### Crystals of three elements: densities of states near the Fermi level

Collected here are 8 crystals of three elements together with their densities of states near the Fermi level, as calculated in Elk 10.4.9 with PBE. All structures had been relaxed with PBEsol before the properties were calculated with a different method. The mean atomic mass listed here follows from the formula and is not an outcome of the calculations.

```
crystal,structure,DOS within 0.2 eV of the Fermi level (states/eV per atom),mean atomic mass (u)
Mg2CdAu,Heusler,0.3,89.50
NiWP2,P-3m1,0.2,76.12
Mg2CdAg,Heusler,0.3,67.22
NbWO4,Cmmm,0.5,56.79
Mg2CdCu,Heusler,0.3,56.14
Be4GaRe,F-43m,0.5,48.66
NaCdO2,P4/mmm,1.0,41.85
ScGaO3,cubic perovskite,0.9,32.54
```

The density of states near the Fermi level and the mean atomic mass largely run against each other: a higher density of states near the Fermi level usually comes with a lower mean atomic mass. Mg2CdAu and NiWP2 provide a counterexample. The density of states near the Fermi level of Mg2CdAu is higher (0.3 states/eV per atom against 0.2 states/eV per atom), but the mean atomic mass of Mg2CdAu is higher (89.50 u against 76.12 u). The highest density of states near the Fermi level belongs to NaCdO2 (1.0 states/eV per atom) and the lowest to NiWP2 (0.2 states/eV per atom).